I calculated the minimum direct gaps of 8 crystals that contain magnesium with PBE, using GPAW 26.7.0, and collected the results in the table below. Note on the mean atomic mass: it is derived from the formula, not from the calculations.

```
crystal     structure  minimum direct gap (eV)  mean atomic mass (u)
MgZrF6          Fm-3m                     6.59                 28.69
MgAl4CdO8       F-43m                     3.49                 26.62
Mg5ZnO6          P31m                     2.95                 23.57
Mg3CdO4          C2/m                     2.60                 31.17
MgHfZnSe4        C2/m                     1.12                 83.44
MgSiSb2         I-42d                     0.77                 73.98
MgSnAs2         I-42d                     0.40                 73.21
MgZn2Hg3S6       P3m1                     0.34                 79.10
```

- In this table MgZrF6 reaches the largest minimum direct gap, 6.59 eV, while MgZn2Hg3S6 has the smallest minimum direct gap, 0.34 eV.
- Most crystals with a larger minimum direct gap come out with a lower mean atomic mass.
- This does not hold for MgZrF6 and Mg5ZnO6: MgZrF6 has the larger minimum direct gap of the two, 6.59 eV against 2.95 eV, and still the higher mean atomic mass, 28.69 u against 23.57 u.